## Computed maximum atomic spin moment and maximum gap near the Fermi level for point defects in crystals that contain fluorine

All entries are calculated values: the maximum atomic spin moment and maximum gap near the Fermi level of 12 point defects in crystals that contain fluorine, computed with r2SCAN using the unnamed code.

| crystal | crystal structure | defect | max. spin moment of an atom (μB) | max. gap near the Fermi level (eV) |
|---|---|---|---|---|
| CaF2 | fluorite | Ru-doped, cell of 24 atoms | 3.3 | 1.9 |
| NiSnF6 | R-3 | Pt-doped, cell of 32 atoms | 1.8 | 2.2 |
| MnSb2F12 | – | 16.7% Sn, sheet | 4.2 | 3.0 |
| ZnF2 | P4_2/mnm | F interstitial, cell of 25 atoms | 0.5 | 3.2 |
| MgF2 | rutile | S-doped, cell of 24 atoms | 0.5 | 3.7 |
| Ca3PbF8 | P4/mmm | Au-doped, cell of 48 atoms | 0.6 | 3.9 |
| LaOF | R-3m | La vacancy, cell of 23 atoms | 0.8 | 4.2 |
| LuSc2F9 | Cmmm | Lu interstitial, cell of 25 atoms | 0.2 | 4.6 |
| Cs3RbF4 | Pm-3m | F vacancy (next to 6 Cs), cell of 31 atoms | 0.0 | 5.1 |
| BaLiF3 | cubic perovskite | F interstitial, cell of 41 atoms | 0.4 | 5.3 |
| CaClF | P6_3/mmc | La-doped, cell of 24 atoms | 0.3 | 5.6 |
| LiF | rock salt | Li vacancy, cell of 53 atoms | 0.1 | 10.2 |

Maximum gap near the Fermi level and maximum atomic spin moment are negatively correlated in this set: crystals whose maximum gap near the Fermi level is larger mostly have a smaller maximum atomic spin moment. Compared with the F interstitial in ZnF2, the La vacancy in LaOF combines a larger maximum gap near the Fermi level (4.2 eV versus 3.2 eV) with a larger maximum atomic spin moment (0.8 μB versus 0.5 μB), contrary to the tendency stated above. Among these crystals, the Li vacancy in LiF has the largest maximum gap near the Fermi level (10.2 eV) and Ru-doped CaF2 the smallest maximum gap near the Fermi level (1.9 eV).